Computed substitution energy, change in volume per atom and distance to the site's neighbours for point defects in crystals that contain oxygen

Using SevenNet, the substitution energy, change in volume per atom and distance to the site's neighbours were calculated at the SevenNet-0+D3(BJ) level for 9 point defects in crystals that contain oxygen, and the values are summarised in the following table.

| crystal | crystal structure | defect | substitution energy (eV) | change in volume (%) | mean distance to neighbours (Å) |
|---|---|---|---|---|---|
| MgZnO2 | P-4m2 | Al-doped, cell of 32 atoms | −2.79 | 0.3 | 1.814 |
| NaLiTaNbO6 | R3 | Ca-doped, cell of 40 atoms | −2.39 | 0.8 | 2.397 |
| InCuO2 | R-3m | F-doped, cell of 28 atoms | −0.36 | 1.0 | 1.884 |
| GeSn3O8 | Pmmm | F-doped, cell of 24 atoms | 0.40 | 2.5 | 2.155 |
| MgZn3O4 | P3m1 | F-doped, cell of 32 atoms | 0.41 | 1.8 | 2.173 |
| La2O3 | P-3m1 | Ti-doped, cell of 45 atoms | 1.39 | −0.4 | 2.542 |
| Gd2O3 | Ia-3 | Cl-doped, cell of 40 atoms | 2.80 | 2.5 | 2.677 |
| AlBiO3 | R3c | Cd-doped, cell of 40 atoms | 6.59 | 3.6 | 2.226 |
| MgO | rock salt | Au-doped, cell of 32 atoms | 6.91 | 3.7 | 2.283 |

At 6.91 eV, the substitution energy of Au-doped MgO is the highest in the set. The lowest value, −2.79 eV, belongs to Al-doped MgZnO2. Broadly speaking, the change in volume per atom follows the substitution energy: where one is higher, the other is usually larger. The comparison of Ti-doped La2O3 with F-doped InCuO2 runs counter to this trend. Although Ti-doped La2O3 has the higher substitution energy of the two (1.39 eV against −0.36 eV), its change in volume per atom is smaller (−0.4 % against 1.0 %). The energies given are for neutral defects, with the pure elements serving as the source and sink of atoms.